# Band gaps in crystals of space group I-4, calculated values

The table lists the band gaps of 10 crystals of space group I-4, calculated with revTPSS in VASP. Relaxation of the crystal structures was done first, with PBE. Mean atomic masses come from the chemical formulas, not from the calculations.

| crystal | band gap (eV) | mean atomic mass (u) |
|---|---|---|
| CaTiSnPbO6 | 2.578 | 51 |
| Al5AsP4 | 1.580 | 33 |
| ZrHfGe2O8 | 3.991 | 45 |
| Ge5SnN8 | 1.050 | 42 |
| Ga2CdSe4 | 1.497 | 81 |
| SrCaTiSnO6 | 3.036 | 39 |
| BaSrZrHfO6 | 3.715 | 59 |
| In2CuAgSe4 | 0.000 | 90 |
| HfGe5N8 | 1.155 | 47 |
| SiGe5N8 | 1.895 | 36 |

Of the crystals listed, ZrHfGe2O8 has the largest band gap, at 3.991 eV, and In2CuAgSe4 the smallest, at 0.000 eV. Across these crystals, the mean atomic mass gives no clear guide to the band gap.